**Results for point defects in crystals that contain gallium: change in volume per atom and distance to the site's neighbours**

The table lists the change in volume per atom and distance to the site's neighbours of 18 point defects in crystals that contain gallium, calculated with PBEsol in VASP 6.6.1.

```
crystal       crystal structure                                                                defect  change in volume (%)  mean distance to neighbours (Å)
Al3GaIn2Sb6                  Cm                                                              16.7% Te                   2.3                            2.850
AlGaBi2                    P3m1                        25% Si, +2% biaxial strain in the (0001) plane                  −0.8                            2.756
AlGa3SbAs3                 Amm2                                            Hg-doped, cell of 32 atoms                   0.9                            2.621
Cr3Ga                     Pm-3n                                                                25% Ge                  −0.1                            2.532
Ga2SbAs                    P3m1                                                               11.1% S                   0.2                            2.515
Ga2In3N5                    R3m                                             S-doped, cell of 30 atoms                   4.1                            2.474
Al2Ga3P4N                   R3m                                                                 25% S                   0.5                            2.423
GaInAs2                     R3m                      14.3% Zn, −1% biaxial strain in the (0001) plane                  −1.0                            2.422
GaSb                zinc blende                                             P-doped, cell of 32 atoms                  −2.2                            2.414
Al3Ga3As4P2                P3m1                                                              16.7% Si                  −0.2                            2.361
Al5Ga3Sb4As4               P3m1                                                              6.67% Be                  −1.5                            2.339
Ga4GeO8                    C2/m                                                                25% Pb                  11.6                            2.301
GaBAsP                      R3m  Zn-doped, −1.2% biaxial strain in the (0001) plane, cell of 28 atoms                   0.4                            2.288
Sc3GaIn2N6                 P3m1                                            Ti-doped, cell of 36 atoms                  −0.8                            2.160
Al3GaO6                      R3                                            In-doped, cell of 40 atoms                   1.9                            2.133
Sc2Ga3InN6                   Pm                                            Al-doped, cell of 24 atoms                  −0.9                            2.105
AlGaCu2O4                 P-3m1    Cd-doped, −3% biaxial strain in the (0001) plane, cell of 32 atoms                   2.0                            2.101
ScGaInN3                   P3m1                                            Si-doped, cell of 24 atoms                  −1.1                            2.029
```

No crystal in the table exceeds the distance to the site's neighbours of Al3GaIn2Sb6 with 16.7% Te, which is 2.850 Å. None falls below that of Si-doped ScGaInN3, which is 2.029 Å. No clear relation between distance to the site's neighbours and change in volume per atom is apparent in this table. Averaged over the 3 crystals that contain scandium, the distance to the site's neighbours is 2.098 Å. The remaining crystals average 2.435 Å. With almost equal distances to the site's neighbours, 2.301 Å for Ga4GeO8 with 25% Pb and 2.288 Å for Zn-doped GaBAsP, the two crystals still differ markedly in change in volume per atom: 11.6 % against 0.4 %.